### Calculated Debye temperature, volume per atom and elastic constant C12 of crystals of space group P-6m2

This table reports calculated Debye temperature, volume per atom and elastic constant C12 for 9 crystals of space group P-6m2. The calculations were made with SevenNet-l3i5 in SevenNet 0.13.0.

| crystal | elastic Debye temperature (K) | volume per atom (Å³) | C12 (GPa) |
|---|---|---|---|
| Sr2NiCuP2 | 324.30 | 20.5 | 49.9 |
| AgAu2Pd | 184.05 | 17.4 | 125.9 |
| Al5CuRu | 355.50 | 15.0 | 90.0 |
| TiNbAlC | 497.99 | 14.4 | 111.2 |
| ZrHfN2 | 523.04 | 12.0 | 177.2 |
| NbCo6Mo | 357.80 | 11.8 | 223.0 |
| AlCo4Ge | 409.08 | 11.6 | 183.7 |
| TiNb2CN2 | 591.18 | 11.2 | 164.8 |
| Ta2Nb2CN3 | 488.83 | 11.2 | 213.2 |

The table shows a general trend of lower elastic constants C12 in crystals with larger volumes per atom. The tendency does not hold for NbCo6Mo and TiNb2CN2. The volume per atom is 11.8 Å³ for NbCo6Mo and 11.2 Å³ for TiNb2CN2, so it is larger for NbCo6Mo, whereas the elastic constant C12 of NbCo6Mo (223.0 GPa) is higher than that of TiNb2CN2 (164.8 GPa). The elastic constant C12 ranges from 49.9 GPa for Sr2NiCuP2 to 223.0 GPa for NbCo6Mo.